Crystals that contain zinc: band gaps

Below are the band gaps of 7 crystals that contain zinc. They were calculated with r2SCANh. The program was VASP 6.6.1. Before these calculations, the structures were relaxed with another method. That method was HSE06. The mean atomic mass is fixed by the composition. It was not calculated.

```
crystal,band gap (eV),mean atomic mass (u)
MgZn2CdS4 (I-42m),3.2,49.46
TiZnO3 (I4/mcm),3.0,32.25
ZnAg2SiS4 (I-4),2.8,54.68
ZnO (wurtzite),2.1,40.69
ZnGaAsS (R3m),1.9,60.52
Zn2InCuS4 (I-42m),1.9,54.67
ZnTe (P6_422),1.4,96.49
```

- MgZn2CdS4 has the largest band gap in the table, at 3.2 eV. ZnTe has the smallest, at 1.4 eV.
- In most cases, the crystal with the larger band gap has the lower mean atomic mass.
- MgZn2CdS4 and TiZnO3 form an exception. MgZn2CdS4 has the larger band gap of the two, with 3.2 eV against 3.0 eV. Its mean atomic mass, however, is higher, with 49.46 u against 32.25 u.